## Computed density and volume per atom for crystals with the rock-salt structure

We report here the density and volume per atom of 12 crystals with the rock-salt structure, as calculated at the LDA level in VASP. Unlike the other columns, the mean atomic mass is obtained from the formula rather than from the calculations.

| crystal | mean atomic mass (u) | density (g/cm³) | volume per atom (Å³) |
|---|---|---|---|
| LiF | 13.0 | 2.88 | 7.469 |
| BAs | 42.9 | 6.04 | 11.781 |
| GeS | 52.3 | 4.67 | 18.633 |
| NbP | 61.9 | 6.59 | 15.619 |
| GeSe | 75.8 | 5.95 | 21.141 |
| ZrAs | 83.1 | 7.10 | 19.421 |
| TaN | 97.5 | 15.63 | 10.354 |
| GeTe | 100.1 | 6.58 | 25.251 |
| TaP | 106.0 | 11.29 | 15.580 |
| PbS | 119.6 | 7.93 | 25.045 |
| SnTe | 123.2 | 6.71 | 30.491 |
| PbTe | 167.4 | 8.50 | 32.696 |

Crystals with a higher mean atomic mass generally have a larger volume per atom as well. This tendency is not without exceptions. TaN has a higher mean atomic mass than GeS (97.5 u against 52.3 u), yet its volume per atom is smaller (10.354 Å³ against 18.633 Å³). The largest volume per atom in the table is that of PbTe (32.696 Å³), and the smallest is that of LiF (7.469 Å³). The volume per atom grows with each step down the group in the series GeS 18.633 Å³, GeSe 21.141 Å³, GeTe 25.251 Å³, in which all other elements are kept the same. Averaged over the 3 crystals that contain tellurium, the volume per atom is 29.479 Å³. For the other crystals the mean is 16.116 Å³.

The densities reported here are likely to be slightly high, since LDA usually gives volumes slightly smaller than measured.